### Crystals of space group Pm that contain bismuth and their calculated band gap, density, mean nearest-neighbour distance and formation energy

For 10 crystals of space group Pm that contain bismuth, the band gap, density, mean nearest-neighbour distance and formation energy given here were obtained from PBE calculations carried out with GPAW.

| crystal | band gap (eV) | density (g/cm³) | mean nearest-neighbour distance (Å) | formation energy (eV/atom) |
|---|---|---|---|---|
| Zn2PbBi | 0.00 | 9.3 | 2.83 | 0.101 |
| GeSnBiSb3Te8 | 0.00 | 6.7 | 2.99 | −0.028 |
| In3BiAsP | 0.00 | 5.8 | 2.67 | −0.110 |
| BiSb3Te4Se2 | 0.42 | 6.2 | 2.93 | −0.184 |
| Cs3KAg2Bi2 | 0.74 | 5.1 | 3.36 | −0.338 |
| Cs2K2Ag2BiSb | 0.93 | 4.5 | 3.27 | −0.361 |
| Cs3KAg2BiSb | 0.91 | 4.8 | 3.31 | −0.369 |
| CsK3Ag2BiSb | 0.87 | 4.3 | 3.23 | −0.369 |
| ScBiSb2Te4Se2 | 0.73 | 5.8 | 2.86 | −0.490 |
| Sc2BiSbTe4Se2 | 0.40 | 5.6 | 2.83 | −0.747 |

Taken separately, the 4 crystals that contain potassium average 0.86 eV in band gap, and the rest average 0.26 eV. The band gap and the density tend to move in opposite directions: where the band gap is larger, the density is mostly lower. BiSb3Te4Se2 and In3BiAsP go against this: BiSb3Te4Se2 has the larger band gap of the two (0.42 eV against 0.00 eV), yet its density is higher (6.2 g/cm³ against 5.8 g/cm³). With PBE, calculated band gaps tend to fall below the measured values.